Values of volume per atom, minimum optical phonon frequency and maximum zone-centre phonon frequency without LO shift in crystals of four elements

For 9 crystals of four elements, the volume per atom, minimum optical phonon frequency and maximum zone-centre phonon frequency without LO shift were calculated with MACE-MPA-0 in MACE and are given below.

| crystal | volume per atom (Å³) | min. optical phonon at Γ (cm⁻¹) | max. phonon at Γ, no LO shift (cm⁻¹) |
|---|---|---|---|
| Ti2TaAl3Co6 (Pmm2) | 12.77 | 73.6 | 418.63 |
| Ag2As2Te3S3 (Cm) | 30.13 | 13.1 | 335.84 |
| Y2ScAl3N6 (P3m1) | 13.83 | -33.9 | 751.84 |
| ZrTiW2N2 (Amm2) | 13.30 | -36.2 | 454.14 |
| Sr2RuMoO6 (I4/m) | 12.89 | -42.3 | 507.96 |
| Al2Co2CuPt (P-4m2) | 15.71 | -46.5 | 369.70 |
| CaCdAsI (P-6m2) | 34.53 | -58.5 | 203.85 |
| CoPtSeS (P-6m2) | 15.91 | -65.4 | 209.90 |
| KYCr2O6 (P-6m2) | 12.10 | -246.0 | 698.94 |

Of all entries, the maximum zone-centre phonon frequency without LO shift is highest for Y2ScAl3N6, at 751.84 cm⁻¹, and lowest for CaCdAsI, at 203.85 cm⁻¹. Crystals with a higher maximum zone-centre phonon frequency without LO shift tend to have a smaller volume per atom. Y2ScAl3N6 has a higher maximum zone-centre phonon frequency without LO shift than Ti2TaAl3Co6, 751.84 cm⁻¹ against 418.63 cm⁻¹, but a larger volume per atom, 13.83 Å³ against 12.77 Å³. This runs against the trend.

Phonon frequencies listed as negative are imaginary. Where they occur, the structure is not stable as given.